# A comparison of crystals of three elements by bulk modulus and longitudinal speed of sound

I used UPET 0.3.1 with PET-OMat-S to calculate the bulk modulus and longitudinal speed of sound for 12 crystals of three elements. The table gives the values I obtained.

```
crystal,structure,bulk modulus (GPa),longitudinal speed of sound (km/s)
TiMoN2,P6_3/mmc,304.47,8.92
Co2RhRu,P3m1,215.86,5.88
ZrW2Mo,P2/m,211.88,4.79
Fe3PdN,Pm-3m,167.03,5.16
YInN2,Cm,149.97,6.13
Hf8AlGe3,P422,127.38,4.48
Th3YP8,Pm,93.81,4.99
RbGa6Au4,P-6m2,61.38,3.09
Mg5Se2S3,R3m,49.35,5.36
ZnGeTe2,P4/mmm,45.53,3.56
Hg3TeS2,P3m1,40.83,2.81
LiPSe2,Cc,17.14,3.17
```

When I compared the bulk modulus with the longitudinal speed of sound, a higher bulk modulus was most of the time linked to a higher longitudinal speed of sound. An example that breaks the pattern is ZrW2Mo compared with Mg5Se2S3. Its bulk modulus (211.88 GPa) is higher than that of Mg5Se2S3 (49.35 GPa), and still its longitudinal speed of sound (4.79 km/s) is lower than the 5.36 km/s of Mg5Se2S3. I split the table into the 3 crystals that contain nitrogen and the rest. The first group has a mean longitudinal speed of sound of 6.74 km/s, the second one of 4.24 km/s. At the top of the range for longitudinal speed of sound is TiMoN2 with 8.92 km/s, and at the bottom is Hg3TeS2 with 2.81 km/s.